This entry covers 7 crystals of two elements. Their mean nearest-neighbour distance, formation energy and density come from PBEsol calculations run in VASP. The mean atomic mass in the table is not a calculated result. It follows directly from the formula.

| crystal | structure | mean nearest-neighbour distance (Å) | formation energy (eV/atom) | density (g/cm³) | mean atomic mass (u) |
|---|---|---|---|---|---|
| CrHg6 | Fm-3m | 3.036 | 0.202 | 13.2 | 179 |
| Mn2Sb | P4/nmm | 2.615 | 0.119 | 8.3 | 77 |
| SiGe | C2/c | 2.376 | 0.007 | 3.9 | 50 |
| CoNi4 | C2/m | 2.439 | -0.003 | 9.4 | 59 |
| Te8Se | C2 | 2.831 | -0.005 | 6.5 | 122 |
| PtW | Pmma | 2.734 | -0.271 | 20.9 | 189 |
| EuSi2 | P4_132 | 2.595 | -0.499 | 5.4 | 69 |

In general, where the mean nearest-neighbour distance is larger, the mean atomic mass is higher too, with some exceptions. It does not hold for CrHg6 and PtW. Here the crystal with the larger mean nearest-neighbour distance, CrHg6 (3.036 Å against 2.734 Å), is also the one whose mean atomic mass is lower (179 u against 189 u). Looking at the mean nearest-neighbour distance, SiGe is at the low end of the table with 2.376 Å and CrHg6 at the high end with 3.036 Å.